The table lists 15 crystals that contain tin with their formation energy and volume per atom. All values come from PBE calculations run in VASP 6.6.1.

| crystal | structure | formation energy (eV/atom) | volume per atom (Å³) |
|---|---|---|---|
| Hf3SnO8 | P-4m2 | −3.006 | 11.4 |
| HoMn4In4Sn2 | I-42m | 0.000 | 21.1 |
| CsRbSnI6 | F-43m | −1.023 | 47.6 |
| AgAuSn2 | P-6m2 | −0.088 | 23.9 |
| Sm2TlCo12Sn11 | P-6m2 | −0.098 | 16.9 |
| Cs4SnPBr3 | P-6m2 | −1.159 | 52.1 |
| Mn3InSn | Pnma | 0.157 | 17.2 |
| Hf3SnS8 | P-4m2 | −1.014 | 21.1 |
| Sn2Sb2Se5 | Cm | −0.308 | 29.4 |
| Hf4Nb5Fe4Sn | I4/mcm | −0.103 | 17.4 |
| Pd3Sn | Cu3Au type | −0.500 | 16.5 |
| PrFe4Ni5Sn2 | P4/mbm | −0.112 | 14.3 |
| SiGeSn2 | Imm2 | 0.109 | 28.8 |
| FeCoSn2 | P6/mmm | −0.059 | 17.6 |
| GeSnO4 | I-4 | −1.475 | 19.6 |

Mn3InSn has the highest formation energy here, 0.157 eV/atom. Hf3SnO8 has the lowest, −3.006 eV/atom. Now compare the formation energy with the volume per atom. In this table there is no clear relation between them. One thing to remember: PBE usually gives slightly larger volumes than measured. The densities then come out slightly low.